# The elastic constant C11 and lattice parameter a of crystals with the Heusler structure that contain thallium

Each of the 6 crystals with the Heusler structure that contain thallium in this table comes with its elastic constant C11 and lattice parameter a, as calculated with PBEsol in VASP.

| crystal | C11 (GPa) | a (Å) |
|---|---|---|
| LuTlCu2 | 130.3 | 6.490 |
| Li2MgTl | 39.6 | 6.668 |
| Li2TlPb | 43.6 | 6.940 |
| LaTlHg2 | 69.1 | 7.427 |
| Ca2LiTl | 45.5 | 7.612 |
| BaMg2Tl | 43.8 | 7.630 |

No crystal in the table exceeds the elastic constant C11 of LuTlCu2, at 130.3 GPa, and none falls below that of Li2MgTl, at 39.6 GPa. There is no clear trend linking lattice parameter a and elastic constant C11 among these crystals.